**Calculated electron affinity and band gap of single layers**

The electron affinity and band gap of 11 single layers were computed at the r2SCAN+rVV10 level with VASP. The table below gives the results. The calculations used structures relaxed beforehand with r2SCAN.

```
crystal,electron affinity (eV),band gap (eV)
MgI2,2.42,4.3
ZnI2,3.07,3.3
ScTeCl,4.93,2.3
ZrS2,5.25,1.6
WMo2Se6,3.98,1.5
MoTeSe,3.92,1.3
HfSn2Se6,5.59,0.7
ZrSnS4,6.29,0.6
Zr2TeSe2S,5.02,0.4
Hf2TiSe6,5.36,0.4
Nb2WSe6,5.44,0.2
```

ZrSnS4 had the largest electron affinity, at 6.29 eV, and MgI2 the smallest, at 2.42 eV. In general, the band gap was smaller where the electron affinity was larger.

HfSn2Se6 (electron affinity 5.59 eV, band gap 0.7 eV) and Zr2TeSe2S (electron affinity 5.02 eV, band gap 0.4 eV) did not fit: the crystal with the larger electron affinity had the larger band gap. ScTeCl and MoTeSe did not follow the tendency either. Although ScTeCl had the larger electron affinity, 4.93 eV to 3.92 eV, its band gap of 2.3 eV was larger than the 1.3 eV found for MoTeSe. Averaged over the 3 crystals that contain sulfur, the electron affinity was 5.52 eV, against 4.34 eV for the rest. ScTeCl and Zr2TeSe2S had nearly the same electron affinity (4.93 eV and 5.02 eV) but clearly different band gaps (2.3 eV and 0.4 eV).